# Crystals that contain zinc: volume per atom, density and band gap

VASP 6.6.1 calculations with HSE06 gave the volume per atom, density and band gap of the 11 crystals that contain zinc in the table. Unlike the other columns, the mean atomic mass is fixed by the formula alone.

| crystal | volume per atom (Å³) | mean atomic mass (u) | density (g/cm³) | band gap (eV) |
|---|---|---|---|---|
| ZnCdTe2 (Pmc2_1) | 32.02 | 108.25 | 5.613 | 1.77 |
| ZnTe (zinc blende) | 28.99 | 96.49 | 5.527 | 2.17 |
| Zn6Te5S (P31m) | 27.29 | 88.53 | 5.387 | 1.99 |
| ZnCdSe2 (P3m1) | 26.00 | 83.93 | 5.362 | 1.64 |
| MgZnSe2 (I-42d) | 24.67 | 61.91 | 4.167 | 2.99 |
| Zn2AlAgSe4 (I-42m) | 23.89 | 72.69 | 5.052 | 2.18 |
| Zn2GaAgS4 (I-4) | 20.78 | 54.57 | 4.361 | 2.43 |
| Zn2Cu4SiGeS8 (C2) | 18.63 | 46.38 | 4.133 | 2.33 |
| InGaZnO4 (R3m) | 11.72 | 44.85 | 6.356 | 3.01 |
| ZnSnO3 (R3c) | 11.27 | 46.42 | 6.836 | 3.15 |
| Zn2GeO4 (Cmmm) | 10.47 | 38.20 | 6.056 | 2.93 |

A larger volume per atom generally goes with a higher mean atomic mass here, though not in every case. The tendency fails for MgZnSe2 compared with Zn2AlAgSe4. Its volume per atom is larger (24.67 Å³ against 23.89 Å³), but its mean atomic mass is lower (61.91 u against 72.69 u).